Crystals of space group I4/mmm that contain nickel compared by formation energy, density of states near the Fermi level and mean nearest-neighbour distance

Each row is one of 15 crystals of space group I4/mmm that contain nickel, with its calculated formation energy, density of states near the Fermi level and mean nearest-neighbour distance. The method was PBEsol, and the program was the unnamed code.

| crystal | formation energy (eV/atom) | DOS within 0.2 eV of the Fermi level (states/eV per atom) | mean nearest-neighbour distance (Å) |
|---|---|---|---|
| Ni4CuSn2Sb | 0.21 | 0.64 | 2.4752 |
| NbAl5Ni2 | -0.53 | 0.30 | 2.4918 |
| LiNi8 | 0.03 | 1.54 | 2.4296 |
| Zn4Ni | 0.14 | 0.41 | 2.3914 |
| GaNi4Sn2Sb | 0.06 | 0.64 | 2.4853 |
| ThNi2Ge2 | -0.76 | 0.57 | 2.5177 |
| InNi2Cu | -0.09 | 0.37 | 2.5845 |
| Co2NiSi6 | -0.57 | 0.24 | 2.2931 |
| In4Ni | -0.01 | 0.45 | 2.8733 |
| NiPdSn | -0.31 | 0.69 | 2.6474 |
| Ni2Si2Ge | -0.17 | 0.47 | 2.3975 |
| NiAuSn | -0.15 | 0.66 | 2.6637 |
| MnNi2 | 0.00 | 1.51 | 2.4256 |
| Al2Ni5Cu | -0.43 | 0.75 | 2.4842 |
| NiCu3 | 0.01 | 0.46 | 2.4883 |

The density of states near the Fermi level ranges from 0.24 states/eV per atom for Co2NiSi6 to 1.54 states/eV per atom for LiNi8. No clear link between formation energy and density of states near the Fermi level appears here.